Here we collect calculated values of the distance to the site's neighbours and change in volume per atom for 16 point defects in crystals that contain sulfur. Every value comes from PBEsol calculations run in Quantum ESPRESSO 7.5.

| crystal | crystal structure | defect | mean distance to neighbours (Å) | change in volume (%) |
|---|---|---|---|---|
| Sc2CdS4 | spinel | Cu-doped, cell of 28 atoms | 2.318 | -2.9 |
| Pb4Se3S | P4/mmm | 6.25% Au | 2.929 | -1.5 |
| NbTl3Se2S2 | Fmm2 | 12.5% P, −2.4% biaxial strain in the (001) plane | 2.380 | -1.0 |
| Cd2SeS | R3m | 12.5% P | 2.493 | -0.8 |
| ZnHgTeS | P3m1 | Ga-doped, cell of 32 atoms | 2.355 | -0.7 |
| CdHgTeS | Cm | 25% Ga, +1.5% biaxial strain in the (11-20) plane | 2.580 | -0.3 |
| Ag3SbS3 | R3c | Bi-doped, cell of 28 atoms | 2.616 | 0.3 |
| MnS | rock salt | Cr-doped, cell of 32 atoms | 2.430 | 0.4 |
| MgMnS3 | R-3 | V-doped, cell of 30 atoms | 2.341 | 0.4 |
| VBS4 | I-4 | Ti-doped, cell of 30 atoms | 2.276 | 0.5 |
| SbAsTe2S | R3m | Se-doped, cell of 35 atoms | 2.930 | 0.8 |
| KCu4S3 | P4/mmm | Se-doped, cell of 32 atoms | 2.516 | 1.0 |
| Cd3Hg3Se4S2 | P3m1 | Br-doped, cell of 36 atoms | 2.950 | 1.3 |
| BaZnSO | Cmcm | 12.5% In | 2.120 | 2.0 |
| TaNbS8 | P422 | 12.5% Se | 2.329 | 2.5 |
| HgS | zinc blende | I-doped, cell of 32 atoms | 3.021 | 3.2 |

Sorting the crystals by distance to the site's neighbours does not bring any clear order to the change in volume per atom.